The table lists the lattice parameter a and density of states near the Fermi level of 8 crystals of space group P6_3/mmc that contain carbon. All values were calculated with PBE in Quantum ESPRESSO.

```
crystal,a (Å),DOS within 0.2 eV of the Fermi level (states/eV per atom)
Hf2InC,3.33,0.25
Zr2InC,3.36,0.29
Ta2InC,3.17,0.42
Nb2AlC,3.12,0.41
Nb2GaC,3.15,0.44
Nb2InC,3.19,0.46
V2InC,3.02,0.67
Ti2CS,3.20,0.27
```

Of all entries, the lattice parameter a of Zr2InC is largest (3.36 Å). That of V2InC is smallest (3.02 Å). When the crystals are compared, a higher density of states near the Fermi level is usually matched by a smaller lattice parameter a. Nb2InC is an exception. Its density of states near the Fermi level is higher than that of Nb2AlC (0.46 states/eV per atom against 0.41 states/eV per atom). Yet its lattice parameter a, 3.19 Å, is larger than that of Nb2AlC, 3.12 Å. Consider V2InC 3.02 Å, Nb2InC 3.19 Å, Ta2InC 3.17 Å. One element is replaced by the next one down its group. The lattice parameter a does not change in one direction.